This table contains 9 crystals of three elements with their effective electron mass, effective hole mass and band gap, calculated with SCAN in VASP. Input structures: relaxed with r2SCAN+rVV10. Mean atomic mass is derived from the formula, not from the calculations.

| crystal | structure | electron mass (mₑ) | hole mass (mₑ) | mean atomic mass (u) | band gap (eV) |
|---|---|---|---|---|---|
| W3Te4Se2 | P3m1 | 0.4 | 0.602 | 135.5 | 0.35 |
| WMoTe4 | P-6m2 | 0.5 | 0.499 | 131.7 | 0.89 |
| AlSnTe3 | P-31m | 0.1 | 0.518 | 105.7 | 0.68 |
| WMoSe4 | P-6m2 | 0.6 | 0.908 | 99.3 | 1.07 |
| Ge2TeSe | Pmn2_1 | 0.3 | 0.209 | 88.0 | 0.46 |
| Ge4TeSe3 | Pm | 0.3 | 0.374 | 81.9 | 0.70 |
| PtSnS4 | P2/m | 0.5 | 0.816 | 73.7 | 1.32 |
| WMoS4 | P-6m2 | 0.6 | 0.717 | 68.0 | 1.02 |
| Sr3PbO4 | I4mm | 0.7 | 0.423 | 66.8 | 2.52 |

The largest value of band gap belongs to Sr3PbO4 (2.52 eV), the smallest to W3Te4Se2 (0.35 eV). The data show a general tendency for band gap to increase as effective electron mass increases.

W3Te4Se2 and AlSnTe3 do not follow this tendency. The effective electron mass of W3Te4Se2 is larger (0.4 mₑ vs. 0.1 mₑ), yet its band gap is smaller than that of AlSnTe3 (0.35 eV vs. 0.68 eV). Mean band gap: 0.62 eV for the 5 crystals that contain tellurium, 1.48 eV for the rest.